Table of maximum gap near the Fermi level and defect formation energy for point defects in crystals that contain carbon

Calculations with PBEsol in GPAW 26.7.0 gave maximum gap near the Fermi level and defect formation energy for 10 point defects in crystals that contain carbon. The table collects the results.

| crystal | crystal structure | defect | max. gap near the Fermi level (eV) | defect formation energy (eV) |
|---|---|---|---|---|
| Si2CN4 | Aea2 | Si vacancy, cell of 27 atoms | 3.75 | 11.9 |
| BC2N | Pmm2 | C-on-B antisite, cell of 32 atoms | 1.43 | 4.2 |
| GePbC2 | P-4m2 | Pb vacancy, cell of 31 atoms | 0.33 | 4.3 |
| TiSi5C6 | P3m1 | H interstitial, cell of 49 atoms | 0.88 | 0.5 |
| TiSi3C4 | R3m | Cu interstitial, cell of 33 atoms | 0.70 | 2.7 |
| Si4SnC5 | P3m1 | Si-on-C antisite (site 4 of 5), cell of 40 atoms | 0.27 | 3.6 |
| TiSiC2 | P3m1 | Ti interstitial, cell of 37 atoms | 0.97 | 1.7 |
| Si4GeC5 | P3m1 | Ge-on-Si antisite (site 4 of 4), cell of 40 atoms | 1.57 | 1.3 |
| SiC | zinc blende | Si vacancy, cell of 53 atoms | 0.45 | 7.2 |
| C | P6_3/mmc | C vacancy, cell of 47 atoms | 1.45 | 6.8 |

The maximum gap near the Fermi level is largest for the Si vacancy in Si2CN4 (3.75 eV). It is smallest for the Si-on-C antisite in Si4SnC5 (0.27 eV). Across this table, knowing the maximum gap near the Fermi level of a crystal says little about its defect formation energy. Defect energies are given for neutral defects. The reference for exchanged atoms is the pure elements.